For this exercise, 9 sheets that contain platinum were calculated with PBE+D3(BJ) in GPAW, and the table gives their mean nearest-neighbour distance and energy above the bulk.

| crystal | form | mean nearest-neighbour distance (Å) | energy above the bulk (J/m²) |
|---|---|---|---|
| Pt3SnS8 | single layer | 2.4127 | 0.48 |
| TaPtSeS3 | single layer | 2.4325 | 0.51 |
| PtSeS | 5 layers | 2.4506 | 0.76 |
| Pt2PBr | single layer | 2.4591 | 0.52 |
| Pt3Se5S | single layer | 2.4678 | 0.64 |
| PtPBr | 5 layers | 2.4828 | 0.41 |
| ZrPtSe2S2 | 2 layers | 2.4833 | 0.54 |
| VPt2Se6 | single layer | 2.5152 | 0.68 |
| PtAsBr | 3 layers | 2.5503 | 0.51 |

The mean nearest-neighbour distance ranges from 2.4127 Å for Pt3SnS8 up to 2.5503 Å for PtAsBr. Knowing the energy above the bulk of a crystal here tells us little about its mean nearest-neighbour distance.